SevenNet-0 calculations in SevenNet 0.13.0 supplied the volume per atom, density and formation energy of the 7 crystals that contain tungsten in the following table.

```
crystal  structure  volume per atom (Å³)  density (g/cm³)  formation energy (eV/atom)
WB        I4_1/amd                  10.6           15.309                       -0.47
HfW3N4        Cmmm                  10.5           15.494                       -0.44
ReWB          Fmmm                  12.2           17.343                       -0.31
TaW3         Fm-3m                  16.6           18.319                       -0.21
TaW3          P2/m                  16.6           18.282                       -0.19
NbW4Mo2         Cm                  16.4           14.753                       -0.10
WAs         I4_1md                  16.6           12.944                        0.06
```

On the whole, the formation energy is higher where the volume per atom is larger. TaW3 (Fm-3m) and NbW4Mo2 do not fit the pattern. With 16.6 Å³, TaW3 (Fm-3m) has a larger volume per atom than NbW4Mo2 with 16.4 Å³, yet the formation energy of TaW3 (Fm-3m) (-0.21 eV/atom) is lower than that of NbW4Mo2 (-0.10 eV/atom).